## Ionisation energy and minimum direct gap of single layers

The ionisation energy and minimum direct gap given here for 9 single layers come from PW91 calculations in Quantum ESPRESSO 7.5.

| crystal | ionisation energy (eV) | minimum direct gap (eV) |
|---|---|---|
| MgBr2 | 7.467 | 4.8 |
| CaCdCl4 | 8.101 | 4.1 |
| MgI2 | 6.523 | 4.0 |
| CaH2O2 | 4.981 | 3.7 |
| AgBiCl4 | 6.481 | 1.8 |
| SnS2 | 6.870 | 1.8 |
| WMoS4 | 5.888 | 1.7 |
| Sc2PbTe4 | 5.485 | 1.3 |
| PbSb2Te4 | 5.199 | 1.1 |

The ionisation energy mostly follows the minimum direct gap, being higher in crystals whose minimum direct gap is larger. CaH2O2 and WMoS4 run against the tendency. CaH2O2 has the larger minimum direct gap, 3.7 eV against 1.7 eV, yet the lower ionisation energy, 4.981 eV against 5.888 eV. The minimum direct gap is largest for MgBr2 and smallest for PbSb2Te4, at 4.8 eV and 1.1 eV.